# Calculated values of minimum direct gaps for crystals of space group I4/mmm that contain oxygen

The minimum direct gaps shown in the table for 11 crystals of space group I4/mmm that contain oxygen are not measured but computed, using SCAN as implemented in VASP. It should be kept in mind that the geometries come from a prior relaxation with PBEsol. The mean atomic mass requires no calculation of the crystal at all, since it follows from the formula.

| crystal | mean atomic mass (u) | minimum direct gap (eV) |
|---|---|---|
| Sr2SnO4 | 51.14 | 3.856 |
| Sr3Ti2O7 | 39.22 | 2.607 |
| Bi2SO2 | 96.40 | 1.819 |
| Bi2SeO2 | 105.79 | 1.751 |
| Hf2TiO6 | 55.65 | 1.826 |
| Sr2TiO4 | 41.01 | 2.577 |
| Mg3ZnO4 | 25.29 | 4.376 |
| La2ZnO4 | 58.17 | 3.010 |
| Ba3In2O6 | 67.06 | 1.885 |
| Ta2O5 | 63.13 | 2.028 |
| Lu2MgO4 | 62.61 | 3.949 |

The minimum direct gap ranges from 1.751 eV for Bi2SeO2 up to 4.376 eV for Mg3ZnO4, so these two crystals mark the smallest and the largest minimum direct gap in the table. A general trend links the two properties, in that a larger minimum direct gap usually comes with a lower mean atomic mass. Compare Lu2MgO4 with Sr2TiO4: Lu2MgO4 has the larger minimum direct gap, 3.949 eV against 2.577 eV, while its mean atomic mass of 62.61 u is higher than the 41.01 u of Sr2TiO4. A further exception is Sr2SnO4: its minimum direct gap of 3.856 eV is larger than the 2.607 eV of Sr3Ti2O7, yet its mean atomic mass, 51.14 u, is higher than that of Sr3Ti2O7, 39.22 u. Bi2SO2 and Hf2TiO6 have nearly the same minimum direct gap, 1.819 eV and 1.826 eV, yet their mean atomic mass differs clearly, at 96.40 u and 55.65 u respectively.